# Band gaps in a set of crystals that contain oxygen

Here we have calculated the band gaps for 9 crystals that contain oxygen, using PBE as the method and GPAW 26.7.0 as the program, and collected the results in a table. It is important to know that the atomic positions and cell shapes came from an earlier relaxation with PBEsol. The values of mean atomic mass are not outcomes of the calculations but follow from the formula of each crystal.

```
crystal             mean atomic mass (u)  band gap (eV)
TiVO4 (P2_1/c)                      27.1            0.0
CdCuO2 (P4/mmm)                     52.0            0.0
Mg2ZrTiO6 (P4/mmm)                  28.4            0.7
Cs3CuO (P6_3/mmc)                   95.7            1.6
CdH2O2 (Cm)                         29.3            1.7
SiGeSn2O8 (C2)                      38.8            2.7
Cs2VAgO4 (Cmc2_1)                   61.1            2.8
Ba2SeSO6 (Pm)                       48.2            3.7
LaYAl2O6 (Imm2)                     37.8            4.2
```

It is worth checking whether the band gap and the mean atomic mass are related, but in this table there is no clear connection between them.